### The mean nearest-neighbour distance, c-axis lattice thermal conductivity at 300 K and density of crystals of space group I-4, calculated

For 7 crystals of space group I-4, the table shows mean nearest-neighbour distance, c-axis lattice thermal conductivity at 300 K and density. These are results of PET-MAD-S 1.6+D3(BJ) calculations run in UPET. Unlike the other columns, mean atomic mass follows from the formula alone.

| crystal | mean nearest-neighbour distance (Å) | c-axis lattice thermal conductivity at 300 K (W/(m K)) | density (g/cm³) | mean atomic mass (u) |
|---|---|---|---|---|
| Ga2HgS4 | 2.320 | 2.4 | 4.966 | 66.90 |
| Ga2CdS4 | 2.316 | 7.3 | 4.039 | 54.30 |
| ZnGa2S4 | 2.286 | 16.1 | 3.850 | 47.58 |
| InAsS4 | 2.225 | 3.6 | 3.451 | 53.00 |
| GaAsS4 | 2.197 | 7.6 | 3.227 | 45.48 |
| AlAsS4 | 2.191 | 8.6 | 2.721 | 38.36 |
| LiZnPS4 | 2.138 | 6.0 | 2.643 | 33.08 |

There is no exception: the density follows the order of the mean nearest-neighbour distance throughout. AlAsS4 2.191 Å, GaAsS4 2.197 Å, InAsS4 2.225 Å: with one element going down the group, the mean nearest-neighbour distance increases each time.